## Computed Young's modulus, maximum zone-centre phonon frequency without LO shift and density for a set of crystals of space group P4mm

The table below lists the Young's modulus, maximum zone-centre phonon frequency without LO shift and density of 21 crystals of space group P4mm. All values were calculated with MACE-MPA-0 in MACE.

| crystal | Young's modulus (GPa) | max. phonon at Γ, no LO shift (cm⁻¹) | density (g/cm³) |
|---|---|---|---|
| TiVCN | 408.26 | 618.2 | 5.522 |
| TiIr3Ru3Mo | 406.88 | 209.8 | 14.596 |
| NiPtRu2 | 320.43 | 204.2 | 13.813 |
| Zr2TiVN4 | 279.94 | 604.1 | 6.384 |
| MnCoNi9Pt | 254.05 | 254.3 | 10.020 |
| TaAl3Ru2 | 252.30 | 381.0 | 8.772 |
| FeCo3Ni3Pt | 252.08 | 232.2 | 10.629 |
| MnFeNi9Pt | 249.68 | 257.8 | 9.937 |
| ZnCo3PdPt3 | 239.34 | 222.2 | 14.109 |
| Fe2Co2Ni3Pt | 236.43 | 233.8 | 10.468 |
| Fe2Pd3Pt3 | 234.56 | 206.1 | 14.158 |
| TiTaNbNi9 | 193.38 | 243.7 | 9.586 |
| Sr2ZrHfO6 | 160.21 | 778.7 | 6.167 |
| NiPtSiGe | 137.40 | 278.1 | 10.470 |
| Mn2AlGaGe2 | 133.52 | 286.4 | 6.556 |
| Mn2AlGaSn2 | 97.97 | 241.3 | 6.889 |
| Mn3Al5Cu3Hg | 94.20 | 298.7 | 6.957 |
| TiGaNiCu | 91.29 | 227.1 | 7.378 |
| CoIr2RuSi8 | 61.91 | 361.3 | 7.166 |
| Al9NiAgIr | 60.33 | 338.2 | 5.608 |
| NaTi2AsC | 42.25 | 473.6 | 3.432 |

- In most cases, a higher density goes together with a lower maximum zone-centre phonon frequency without LO shift.
- Comparing NiPtSiGe with TiGaNiCu shows an exception. The density of NiPtSiGe is higher (10.470 g/cm³ against 7.378 g/cm³), while its maximum zone-centre phonon frequency without LO shift is higher (278.1 cm⁻¹ against 227.1 cm⁻¹).
- A further exception appears for TaAl3Ru2 and Mn2AlGaGe2. Although the density of TaAl3Ru2 (8.772 g/cm³) is higher than that of Mn2AlGaGe2 (6.556 g/cm³), the maximum zone-centre phonon frequency without LO shift of TaAl3Ru2, 381.0 cm⁻¹, is higher than the 286.4 cm⁻¹ found for Mn2AlGaGe2.
- Taking the 8 crystals that contain platinum as one group, their mean maximum zone-centre phonon frequency without LO shift is 236.1 cm⁻¹. The remaining crystals have a mean of 389.4 cm⁻¹.
- The density of TiVCN (5.522 g/cm³) is close to that of Al9NiAgIr (5.608 g/cm³), but the maximum zone-centre phonon frequency without LO shift is clearly different, at 618.2 cm⁻¹ against 338.2 cm⁻¹.